**Point defects in crystals that contain palladium: density of states near the Fermi level and distance to the site's neighbours**

For 9 point defects in crystals that contain palladium, r2SCAN calculations in the unnamed plane-wave code yield the density of states near the Fermi level and distance to the site's neighbours shown in the table.

```
crystal	crystal structure	defect	DOS within 0.4 eV of the Fermi level (states/eV per atom)	mean distance to neighbours (Å)
Pd4S	P-42_1c	Se-doped, cell of 40 atoms	0.547	2.4855
NiPd2Pt5Si8	Pm	12.5% Ga	0.230	2.6122
Cu3Pd	Cu3Au type	3.7% Au	0.339	2.6685
Cu5Au2Pd	P4/mmm	25% Hg	0.260	2.6953
AlPd	P2_13	Cd-doped, cell of 32 atoms	0.292	2.7177
PdPtGe	Pm	In-doped, cell of 27 atoms	0.251	2.7479
InPd3	I4/mmm	Mg-doped, cell of 32 atoms	0.519	2.8092
Ga3Pd7	C2/m	7.14% In	0.309	2.8545
PdTe	NiAs type	Br-doped, cell of 32 atoms	0.517	2.9198
```

In this set the density of states near the Fermi level does not follow the distance to the site's neighbours in any clear way.